Below are the band gap and effective electron mass of 12 crystals of three elements. All values come from calculations with PBE+D3 in Quantum ESPRESSO 7.5. Before these calculations, the structures had been relaxed with PBEsol.

```
crystal,structure,band gap (eV),electron mass (mₑ)
InAlN2,Cm,1.136,0.163
LiBiF6,R-3,2.854,1.285
Al3Sb2As,P3m1,0.426,0.101
LiSbF6,R-3,5.129,1.056
AlInP2,R3m,1.386,0.326
Na2Be3S4,P-6m2,2.462,0.571
Al2AsP,P-4m2,1.236,0.297
Li5PO,F-43m,0.744,0.155
CsCuSe2,Cmcm,0.827,0.517
LaTeF,P4/nmm,0.488,0.392
RbInH4,I-4m2,3.402,0.405
KNa2Cl3,Immm,5.044,0.419
```

The effective electron mass mostly follows the band gap: crystals with a larger band gap generally show a larger effective electron mass. Not every pair follows the tendency. InAlN2 has the larger band gap (1.136 eV, compared with 0.488 eV for LaTeF), yet its effective electron mass is smaller (0.163 mₑ, compared with 0.392 mₑ). The 4 crystals that contain aluminium have a mean band gap of 1.046 eV. For the others, the mean is 2.619 eV.